## Calculated maximum shift of a host atom, defect formation energy and density of states near the Fermi level of point defects in crystals that contain chromium

Calculations with r2SCAN, carried out in the unnamed code, yielded the maximum shift of a host atom, defect formation energy and density of states near the Fermi level of the 16 point defects in crystals that contain chromium shown in the table.

| crystal | crystal structure | defect | max. shift of a host atom (Å) | defect formation energy (eV) | DOS within 0.4 eV of the Fermi level (states/eV per atom) |
|---|---|---|---|---|---|
| HfCr2 | P6_3/mmc | Hf vacancy, cell of 35 atoms | 0.12 | 5.7 | 0.987 |
| NbCr2 | cubic Laves | Cr-on-Nb antisite, cell of 24 atoms | 0.05 | 0.8 | 0.892 |
| Cr2Tl | I4/mmm | Tl-on-Cr antisite, cell of 27 atoms | 0.24 | 3.6 | 0.816 |
| Cr3B2 | P4/mbm | B vacancy, cell of 29 atoms | 0.05 | 1.8 | 0.704 |
| CrAl | P4/nmm | Al vacancy, cell of 31 atoms | 0.12 | 2.6 | 0.617 |
| CrB | Cmcm | H interstitial, cell of 25 atoms | 0.08 | 1.2 | 0.604 |
| CrMo3N4 | P-6m2 | Mo vacancy (site 1 of 2), cell of 31 atoms | 0.17 | 1.4 | 0.500 |
| NbCrW2P2 | P4mm | W-on-Nb antisite, cell of 24 atoms | 0.03 | 0.8 | 0.495 |
| TiCrC2 | R-3m | Ti vacancy, cell of 27 atoms | 0.23 | 5.4 | 0.469 |
| CrMo3C2N2 | P-6m2 | C vacancy, cell of 31 atoms | 0.08 | 1.6 | 0.464 |
| TiCrMo2B4 | Amm2 | Mo vacancy, cell of 23 atoms | 0.09 | 3.9 | 0.435 |
| Nb2Cr2CN | P2_1/m | H interstitial, cell of 25 atoms | 0.08 | 0.1 | 0.403 |
| CrMoCN | P-6m2 | C-on-N antisite, cell of 32 atoms | 0.01 | 0.9 | 0.367 |
| Nb2CrWN2 | P4mm | Nb-on-W antisite, cell of 24 atoms | 0.03 | −0.2 | 0.321 |
| CrAg2O2 | P-3m1 | Ag-on-Cr antisite, cell of 35 atoms | 0.22 | 6.7 | 0.267 |
| Cr2FeS4 | spinel | Fe vacancy, cell of 27 atoms | 0.07 | 1.0 | 0.215 |

In most cases, the maximum shift of a host atom is larger where the defect formation energy is higher. The tendency is not followed by the B vacancy in Cr3B2 and the H interstitial in Nb2Cr2CN. Although the defect formation energy of the B vacancy in Cr3B2 is higher (1.8 eV against 0.1 eV), its maximum shift of a host atom is smaller than that of the H interstitial in Nb2Cr2CN (0.05 Å against 0.08 Å). The Hf vacancy in HfCr2 and the Tl-on-Cr antisite in Cr2Tl constitute a further case that runs counter to the tendency. The defect formation energy is higher for the Hf vacancy in HfCr2, at 5.7 eV versus 3.6 eV, whereas the maximum shift of a host atom is smaller for the Hf vacancy in HfCr2 (0.12 Å) than for the Tl-on-Cr antisite in Cr2Tl (0.24 Å). Neutral defects are assumed throughout, and their energies are referred to the pure elements, with which atoms are exchanged.